**Longitudinal speed of sound, Debye temperature, lattice parameter a and shear modulus of crystals of space group I-4 that contain tellurium from calculation**

In the following table you will find 7 crystals of space group I-4 that contain tellurium together with their longitudinal speed of sound, Debye temperature, lattice parameter a and shear modulus. All of these numbers were calculated with PET-OMAD-S in UPET 0.3.1.

| crystal | longitudinal speed of sound (km/s) | elastic Debye temperature (K) | a (Å) | shear modulus (GPa) |
|---|---|---|---|---|
| GaInAg2Te4 | 3.3 | 176 | 6.3616 | 16.5 |
| CdCuAgGeTe4 | 3.4 | 178 | 6.2609 | 16.4 |
| Tl2CdTe4 | 2.5 | 141 | 6.2241 | 13.6 |
| AlGaCdTe4 | 3.1 | 185 | 6.1087 | 16.9 |
| AlGaCu2Te4 | 3.8 | 219 | 6.0037 | 21.9 |
| ZnAl2Te4 | 3.4 | 214 | 5.9573 | 20.3 |
| ZnGa2Te4 | 3.2 | 202 | 5.9256 | 20.6 |

Of all the crystals here, AlGaCu2Te4 has the highest shear modulus (21.9 GPa), while Tl2CdTe4 has the lowest (13.6 GPa). A higher shear modulus usually goes with a higher Debye temperature here. Compare GaInAg2Te4 with CdCuAgGeTe4. Although GaInAg2Te4 has the higher shear modulus, 16.5 GPa against 16.4 GPa, its Debye temperature of 176 K is lower than that of CdCuAgGeTe4, 178 K.